Below are 8 crystals of space group I4/mmm that contain silicon with their density and minimum optical phonon frequency. All values were calculated in the unnamed plane-wave code at the r2SCAN level.

| crystal | density (g/cm³) | min. optical phonon at Γ (cm⁻¹) |
|---|---|---|
| Si | 2.192 | 155 |
| YRu2Si2 | 6.969 | 140 |
| ThFe2Si2 | 8.538 | 130 |
| ThNi2Si2 | 8.542 | 106 |
| ThTc2Si2 | 9.036 | 77 |
| ThPd2Si2 | 9.328 | 88 |
| LaAu2Si2 | 9.989 | 58 |
| YIr2Si2 | 10.726 | 109 |

YIr2Si2 has the highest density, at 10.726 g/cm³. Si has the lowest, at 2.192 g/cm³. Where the minimum optical phonon frequency is higher, the density tends to be lower. Against the trend, YIr2Si2 has a density of 10.726 g/cm³, higher than the 9.036 g/cm³ of ThTc2Si2, even though its minimum optical phonon frequency of 109 cm⁻¹ is higher than the 77 cm⁻¹ of ThTc2Si2.